### Computed defect formation energy and gap between filled and empty levels across point defects in crystals that contain yttrium

Each of the 7 point defects in crystals that contain yttrium in the table was calculated with PBE in the unnamed plane-wave code, and the rows give the resulting defect formation energy and gap between filled and empty levels.

```
crystal     crystal structure                                             defect  defect formation energy (eV)  gap between filled and empty levels (eV)
YNiO3                    Pnma                        Y vacancy, cell of 39 atoms                         10.50                                      0.00
YSc2InN4                  R3m                        Y vacancy, cell of 31 atoms                          7.90                                      0.00
YGaIn2O6                   R3                  Ga interstitial, cell of 41 atoms                          3.58                                      0.00
LaYNb2O8                   C2                  Nb interstitial, cell of 25 atoms                          2.83                                      0.19
YSc3AlN5                  R3m                   N interstitial, cell of 31 atoms                          2.69                                      0.00
La2Lu2Y2O9               P3m1  Lu-on-La antisite (site 2 of 2), cell of 45 atoms                         -0.37                                      3.78
YSc5In2N8                 R3m  Sc-on-In antisite (site 2 of 2), cell of 48 atoms                         -4.43                                      0.65
```

- The defect formation energy spans from -4.43 eV for the Sc-on-In antisite in YSc5In2N8 to 10.50 eV for the Y vacancy in YNiO3.
- Crystals with a larger gap between filled and empty levels tend to have a lower defect formation energy.
- Compare the Nb interstitial in LaYNb2O8 with the N interstitial in YSc3AlN5: although the Nb interstitial in LaYNb2O8 has the larger gap between filled and empty levels, 0.19 eV as opposed to 0.00 eV, its defect formation energy (2.83 eV) is higher than that of the N interstitial in YSc3AlN5 (2.69 eV).